Listed are 13 crystals that contain gallium together with their density, formation energy and volume per atom. The numbers come from calculations with PBE, run in Quantum ESPRESSO. No calculation is behind the mean atomic mass. It is fixed by the composition given in the formula.

```
crystal            density (g/cm³)  mean atomic mass (u)  formation energy (eV/atom)  volume per atom (Å³)
MgScGaO4 (R3m)                4.16                    29                       -2.66                11.566
Al4GaP5 (I-4m2)               2.65                    33                       -0.59                20.855
SrGaGeH (P3m1)                4.89                    58                       -0.49                19.614
Ga4InAs5 (R3m)                5.12                    77                       -0.31                24.903
Ga6SbAs2P3 (P3m1)             4.66                    65                       -0.30                23.237
GaIn2AsP2 (P3m1)              4.73                    73                       -0.28                25.512
GaIn5As3P3 (P31m)             4.94                    80                       -0.24                26.936
Ga2In2SbAs3 (R3m)             5.25                    89                       -0.19                28.280
GaIn3N4 (P6_3mc)              6.58                    59                       -0.03                14.828
GaP (rock salt)               4.88                    50                       -0.02                17.142
GaPb3 (Fm-3m)                 9.78                   173                        0.08                29.342
GaPb (R-3m)                   8.67                   138                        0.10                26.524
GaAs (P4/mmm)                 5.92                    72                        0.18                20.286
```

The formation energy spans a range from -2.66 eV/atom for MgScGaO4 up to 0.18 eV/atom for GaAs, which mark the lowest and highest values in the set. The formation energy mostly follows the density. Crystals whose density is higher generally show a higher formation energy. The trend does not hold for Ga4InAs5 compared with GaP. Although Ga4InAs5 has the higher density, 5.12 g/cm³ against 4.88 g/cm³, its formation energy of -0.31 eV/atom is lower than the -0.02 eV/atom of GaP.